# Calculated Fermi velocity and density of states near the Fermi level of crystals that contain palladium

The following table reports calculated Fermi velocity and density of states near the Fermi level for 15 crystals that contain palladium. The calculations were made with SCAN, and VASP 6.6.1 was used throughout. These calculations start from structures that had been relaxed with PBEsol. The column of mean atomic mass is derived from the chemical formulae rather than from the calculations.

| crystal | structure | mean atomic mass (u) | mean Fermi velocity (×10⁵ m/s) | DOS within 0.2 eV of the Fermi level (states/eV per atom) |
|---|---|---|---|---|
| TiAgPdSi | F-43m | 72.6 | 2.8 | 0.6 |
| LaPd2Si | R-3m | 95.0 | 6.2 | 0.5 |
| TiInAgPd | F-43m | 94.2 | 3.3 | 0.6 |
| PdSe | zinc blende | 92.7 | 6.7 | 0.8 |
| Ni3Pd | P4/mmm | 70.6 | 3.0 | 1.2 |
| PdSe | rock salt | 92.7 | 9.9 | 0.5 |
| FePd | WC type | 81.1 | 3.4 | 1.0 |
| FePd | R-3m | 81.1 | 4.2 | 0.8 |
| Ni3Pd | R-3m | 70.6 | 3.3 | 1.1 |
| Au2PdSn | Heusler | 154.8 | 8.7 | 0.4 |
| FePd3 | Pmmm | 93.8 | 4.7 | 0.6 |
| PdSe | NiAs type | 92.7 | 4.9 | 0.4 |
| TiAlAgPd | F-43m | 72.3 | 2.5 | 0.5 |
| Fe2PdRu | P4/mmm | 79.8 | 2.5 | 1.1 |
| PdPt3 | P4/mmm | 172.9 | 3.5 | 1.6 |

Taken as a whole, the table shows a higher mean atomic mass for crystals whose Fermi velocity is higher. The tendency does not hold for PdSe (rock salt) and PdPt3. With a Fermi velocity of 9.9 ×10⁵ m/s, PdSe (rock salt) lies above PdPt3 at 3.5 ×10⁵ m/s, yet the mean atomic mass of PdSe (rock salt) is lower, with 92.7 u against 172.9 u.

The same irregularity appears in the comparison of FePd (R-3m) with TiInAgPd. Here the Fermi velocity of FePd (R-3m) (4.2 ×10⁵ m/s) is higher than that of TiInAgPd (3.3 ×10⁵ m/s), and yet the mean atomic mass of FePd (R-3m) is lower, 81.1 u against 94.2 u. Averaged over the 3 crystals that contain selenium, the Fermi velocity amounts to 7.2 ×10⁵ m/s. For the others, the average is 4.0 ×10⁵ m/s.

Some of these crystals exist only on paper, and calculations of this type do not indicate whether all of them can be produced.